Let's start with the table. It holds the band gap, ionisation energy and electron affinity of 10 sheets that contain platinum, all computed with HSE06@PBE in GPAW 26.7.0. These calculations use structures that were relaxed with a different method, PBE+D3(BJ).

```
crystal                              form  band gap (eV)  ionisation energy (eV)  electron affinity (eV)
HfPt2Se6                     single layer            1.2                    5.53                     4.3
PtSnS4                           3 layers            1.9                    6.53                     4.7
HfPtSe4                      single layer            1.2                    5.54                     4.3
Hf4PtSe2S8                   single layer            1.6                    6.32                     4.7
PtSe2       parallel, Se over a deeper Se            0.5                    5.04                     4.5
PdPtCl4                          2 layers            2.4                    7.39                     4.9
PtO2                             5 layers            2.9                    8.08                     5.2
PtTe2             turned 180°, Te over Te            0.6                    4.78                     4.2
PtS2                         single layer            2.7                    6.99                     4.3
HfPtS4                       single layer            1.5                    6.45                     4.9
```

The band gap and the ionisation energy mostly go up together here. Where the band gap is larger, the ionisation energy is usually higher too. One pair that breaks the pattern is Hf4PtSe2S8 and HfPtS4. The band gap of Hf4PtSe2S8 is 1.6 eV and that of HfPtS4 is 1.5 eV, yet the ionisation energy of Hf4PtSe2S8, 6.32 eV, is lower than the 6.45 eV of HfPtS4. If we split the table, the 4 crystals that contain selenium average 5.61 eV in ionisation energy, and the others average 6.70 eV.